Below are band gap, lattice parameter c and mean nearest-neighbour distance of 8 crystals of space group Pnnm. None of the values is measured. They were computed in VASP with AM05. The mean atomic mass column needs no calculation. The formula alone fixes it.

| crystal | mean atomic mass (u) | band gap (eV) | c (Å) | mean nearest-neighbour distance (Å) |
|---|---|---|---|---|
| Bi2SO2 | 96.4 | 0.80 | 3.8227 | 2.441 |
| FeTe2 | 103.7 | 0.00 | 3.8310 | 2.512 |
| MnS2 | 39.7 | 0.00 | 3.1741 | 2.205 |
| RuSb2 | 114.9 | 0.00 | 3.1666 | 2.610 |
| Mg2C3 | 16.9 | 1.61 | 3.7152 | 1.675 |
| LaAuO2 | 92.0 | 2.17 | 3.8120 | 2.108 |
| RuAs2 | 83.6 | 0.44 | 2.9565 | 2.429 |
| RuP2 | 54.3 | 0.45 | 2.8499 | 2.267 |

At the top of the mean nearest-neighbour distance range is RuSb2, with 2.610 Å. At the bottom is Mg2C3, with 1.675 Å. The trend is positive. A larger mean nearest-neighbour distance usually comes with a higher mean atomic mass. The trend fails for RuP2 and LaAuO2. By mean nearest-neighbour distance, RuP2 is ahead: 2.267 Å against 2.108 Å. By mean atomic mass, the result is lower for RuP2: 54.3 u against 92.0 u. Along RuP2 2.267 Å, RuAs2 2.429 Å, RuSb2 2.610 Å, one element moves down a group. The mean nearest-neighbour distance goes up without a break.

Band gaps from AM05 are typically too small compared with measurement.